Computed minimum direct gaps for selected crystals that contain bromine

We calculated the minimum direct gaps for 10 crystals that contain bromine with r2SCAN in GPAW. The results are given in the table. Unlike the other columns, the mean atomic mass was not calculated but taken from the chemical formula.

| crystal | structure | mean atomic mass (u) | minimum direct gap (eV) |
|---|---|---|---|
| AgBr | zinc blende | 93.9 | 1.51 |
| LaBr3 | P6_3/m | 94.7 | 3.64 |
| Cs2Pb2BrCl5 | I4/mmm | 93.7 | 2.23 |
| Cs2NaYBr6 | Fm-3m | 85.7 | 4.73 |
| RbK2BiBr6 | Fm-3m | 85.2 | 3.83 |
| RbYBr2Cl2 | R3m | 67.5 | 4.59 |
| PbHBrO | Pnma | 76.0 | 3.62 |
| Na3BrCl2 | I4/mmm | 36.6 | 5.52 |
| RbBr | rock salt | 82.7 | 4.89 |
| LiBr | zinc blende | 43.4 | 5.61 |

As a rule, though not without exceptions, the crystals with the larger minimum direct gap were those with the lower mean atomic mass. For Cs2NaYBr6 compared with PbHBrO, the tendency was reversed. The minimum direct gap was 4.73 eV against 3.62 eV, while the mean atomic mass was 85.7 u against 76.0 u, so Cs2NaYBr6 had the larger minimum direct gap and still the higher mean atomic mass. We also recorded an exception for LaBr3 against Cs2Pb2BrCl5. With minimum direct gap values of 3.64 eV and 2.23 eV, LaBr3 was the one with the larger minimum direct gap, but its mean atomic mass (94.7 u) was higher than that of Cs2Pb2BrCl5 (93.7 u). Reading down the column, we found the largest minimum direct gap for LiBr (5.61 eV) and the smallest minimum direct gap for AgBr (1.51 eV).